# Overview of maximum shift of a host atom and defect formation energy in tellurium vacancies

This table collects 14 tellurium vacancies. Their maximum shift of a host atom and defect formation energy were calculated with MACE 0.3.16 at the MACE-MPA-0 level.

```
crystal	crystal structure	defect	max. shift of a host atom (Å)	defect formation energy (eV)
ScBi2SbTe4Se2	–	Te vacancy (next to 3 Bi, 2 Sb and 1 Sc), sheet, cell of 19 atoms	0.319	1.77
Bi2Sb2Te5Se	–	Te vacancy (site 3 of 5), sheet, cell of 19 atoms	0.247	1.48
MoTeSe	–	Te vacancy, sheet, cell of 35 atoms	0.308	1.75
TiTeS	–	Te vacancy, sheet, cell of 35 atoms	0.284	0.94
Ge2Sb2Te5	Cm	Te vacancy (site 3 of 5), cell of 35 atoms	0.446	1.02
TeSO6	R-3	Te vacancy, cell of 31 atoms	0.177	8.08
BaAl4PbTe8	P422	Te vacancy, cell of 27 atoms	0.432	2.43
MgZn3TeS3	P3m1	Te vacancy, cell of 31 atoms	0.686	2.45
BiSbTe3	–	Te vacancy (next to 4 Bi and 2 Sb), sheet, cell of 19 atoms	0.251	1.38
In2TeC	R3m	Te vacancy, cell of 27 atoms	0.498	0.84
MgZn2Te3	Cm	Te vacancy (site 1 of 6), cell of 35 atoms	1.473	3.10
AgSbTe2	R-3m	Te vacancy, cell of 27 atoms	0.266	1.32
Hf3Te3Se2S	–	Te vacancy (site 2 of 3), sheet, cell of 26 atoms	0.275	1.85
BiSb3Te6	–	Te vacancy (site 5 of 6), sheet, cell of 19 atoms	0.195	1.01
```

The largest maximum shift of a host atom in this set belongs to the Te vacancy in MgZn2Te3 (1.473 Å). The smallest belongs to the Te vacancy in TeSO6 (0.177 Å). For these crystals, defect formation energy and maximum shift of a host atom vary largely independently of each other.

We treat the defects as neutral and take the pure elements as the source and sink for added or removed atoms.